# Point defects in crystals that contain carbon, calculated change in volume per atom and maximum gap near the Fermi level

For 13 point defects in crystals that contain carbon, the change in volume per atom and maximum gap near the Fermi level were calculated with PBEsol in GPAW and are given in the table.

```json
[
  {"crystal": "CaCO3", "crystal structure": "R-3c", "defect": "16.7% Al", "change in volume (%)": 3.291, "max. gap near the Fermi level (eV)": 4.79},
  {"crystal": "C", "crystal structure": "I4_1/amd", "defect": "3.12% B, −1% biaxial strain in the (001) plane", "change in volume (%)": 0.563, "max. gap near the Fermi level (eV)": 3.70},
  {"crystal": "NaC", "crystal structure": "I4_1/acd", "defect": "12.5% Sr", "change in volume (%)": 3.120, "max. gap near the Fermi level (eV)": 2.95},
  {"crystal": "SiGe5C6", "crystal structure": "P31m", "defect": "N-doped, cell of 36 atoms", "change in volume (%)": 0.100, "max. gap near the Fermi level (eV)": 2.02},
  {"crystal": "B4C", "crystal structure": "R-3m", "defect": "8.33% Si", "change in volume (%)": 7.743, "max. gap near the Fermi level (eV)": 1.37},
  {"crystal": "SiGeSn2C4", "crystal structure": "P-4m2", "defect": "Ga-doped, cell of 32 atoms", "change in volume (%)": -1.313, "max. gap near the Fermi level (eV)": 1.13},
  {"crystal": "ZrSiC2", "crystal structure": "R3m", "defect": "Nb-doped, cell of 28 atoms", "change in volume (%)": -1.174, "max. gap near the Fermi level (eV)": 1.07},
  {"crystal": "TiSiC2", "crystal structure": "P6_3mc", "defect": "Zr-doped, cell of 32 atoms", "change in volume (%)": 1.531, "max. gap near the Fermi level (eV)": 1.05},
  {"crystal": "Al4C3", "crystal structure": "R-3m", "defect": "Zn-doped, cell of 28 atoms", "change in volume (%)": 0.491, "max. gap near the Fermi level (eV)": 0.98},
  {"crystal": "SiC", "crystal structure": "P6_3mc", "defect": "P-doped, cell of 32 atoms", "change in volume (%)": 3.744, "max. gap near the Fermi level (eV)": 0.96},
  {"crystal": "AlInTeC", "crystal structure": "R3m", "defect": "14.3% As", "change in volume (%)": -2.310, "max. gap near the Fermi level (eV)": 0.57},
  {"crystal": "In2CS", "crystal structure": "P3m1", "defect": "12.5% Ti, +1% biaxial strain in the (0001) plane", "change in volume (%)": -1.201, "max. gap near the Fermi level (eV)": 0.53},
  {"crystal": "CsBC7", "crystal structure": "Amm2", "defect": "14.3% P", "change in volume (%)": 12.806, "max. gap near the Fermi level (eV)": 0.31}
]
```

Of all entries, CsBC7 with 14.3% P has the largest change in volume per atom, at 12.806 %, and AlInTeC with 14.3% As the smallest, at -2.310 %. In this table, change in volume per atom and maximum gap near the Fermi level show no clear relation.